**Computed defect formation energy and gap between filled and empty levels for a set of point defects in crystals that contain manganese**

In the table, 9 point defects in crystals that contain manganese are listed together with their defect formation energy and gap between filled and empty levels, obtained from PBEsol calculations performed in Quantum ESPRESSO.

| crystal | crystal structure | defect | defect formation energy (eV) | gap between filled and empty levels (eV) |
|---|---|---|---|---|
| RbMnSb | P4/nmm | Sb vacancy, −1.5% biaxial strain in the (001) plane, cell of 23 atoms | 3.3 | 0.00 |
| MnNiF4 | Cmmm | Ni vacancy, cell of 23 atoms | 0.2 | 0.00 |
| BaMnO3 | P6_3mc | Mn-on-Ba antisite, cell of 30 atoms | 5.4 | 0.00 |
| TiMnO3 | R3c | Mn-on-Ti antisite, cell of 40 atoms | 4.2 | 0.09 |
| BaSrMn2O6 | P6_3/mmc | Ba-on-Sr antisite, cell of 40 atoms | 0.2 | 0.19 |
| Ba3Mn2O8 | R-3m | O vacancy (5-fold site), cell of 25 atoms | 3.9 | 0.26 |
| LiMnO2 | Fddd | Mn vacancy, cell of 31 atoms | 2.0 | 0.30 |
| Li2MnSiO4 | I-42m | Si-on-Mn antisite, cell of 32 atoms | 2.0 | 0.43 |
| Li2MnF4 | Cmmm | Mn-on-Li antisite, cell of 28 atoms | 4.8 | 0.75 |

Within this set, the defect formation energy cannot be inferred from the gap between filled and empty levels in any clear way. All defects are taken as neutral. Their energies are given for exchange of atoms with the pure elements.